Crystals that contain tin: density, formation energy and mean nearest-neighbour distance

The table below lists the density, formation energy and mean nearest-neighbour distance of 11 crystals that contain tin, all calculated with MACE-MPA-0 in MACE.

```
crystal	structure	density (g/cm³)	formation energy (eV/atom)	mean nearest-neighbour distance (Å)
GeSnC	P3m1	6.1	0.598	2.16
Ag3Sn	P6_3/mmc	9.4	-0.023	2.98
Sn7C	Cm	5.8	0.351	2.54
SnSb	I-4m2	7.0	0.032	3.09
Si4GeSn3	P-43m	4.3	0.131	2.51
Si3Ge9Sn4	P3m1	4.9	0.069	2.50
Ge3Sn2Se5	C2/m	5.7	-0.296	2.85
SnO2	Cc	3.6	-1.476	1.96
InAuPtSn	F-43m	12.8	-0.157	2.98
Si4Sn	C2/m	3.3	0.081	2.42
HfSn3S8	R-3m	4.6	-0.667	2.58
```

The mean nearest-neighbour distance ranges from 1.96 Å for SnO2 up to 3.09 Å for SnSb. As a general trend, a crystal with a larger mean nearest-neighbour distance tends to have a higher density too. One case running against this is HfSn3S8, whose mean nearest-neighbour distance (2.58 Å) exceeds that of GeSnC (2.16 Å) while its density (4.6 g/cm³) is lower than that of GeSnC (6.1 g/cm³).